### Data on crystals of space group P-6m2: minimum direct gaps

The table below lists the minimum direct gaps of 10 crystals of space group P-6m2, calculated with G0W0@PBE in ABINIT 10.8.3. Structural relaxation preceded the calculations and was done with PBE. From the formula alone follows the mean atomic mass, so this column is not a calculated result.

```
crystal     mean atomic mass (u)  minimum direct gap (eV)
RbPb2PBr2                 115.11                    0.648
InAlN2                     42.45                    1.708
CsBa2AsCl2                 92.23                    1.777
LiInO2                     38.44                    1.944
CsBa2PCl2                  84.91                    2.128
RbBa2PCl2                  77.00                    2.238
Y2Se2S                     73.56                    2.852
Be2GaN2Cl                  25.20                    2.909
YBe2N2Cl                   28.40                    3.266
Na3BrCl2                   36.63                    6.467
```

Where the mean atomic mass is higher, the minimum direct gap is in most cases smaller. For CsBa2PCl2 and InAlN2, the tendency is reversed. Although CsBa2PCl2 has the higher mean atomic mass (84.91 u against 42.45 u), its minimum direct gap of 2.128 eV is larger than that of InAlN2, 1.708 eV. An exception of the same kind is RbBa2PCl2 compared with LiInO2. Here RbBa2PCl2 has the higher mean atomic mass (77.00 u against 38.44 u for LiInO2), and its minimum direct gap is nevertheless larger (2.238 eV against 1.944 eV). Of all entries, Na3BrCl2 has the largest minimum direct gap (6.467 eV) and RbPb2PBr2 the smallest (0.648 eV). Averaged over the 6 crystals that contain chlorine, the minimum direct gap is 3.131 eV, compared with 1.788 eV for the rest.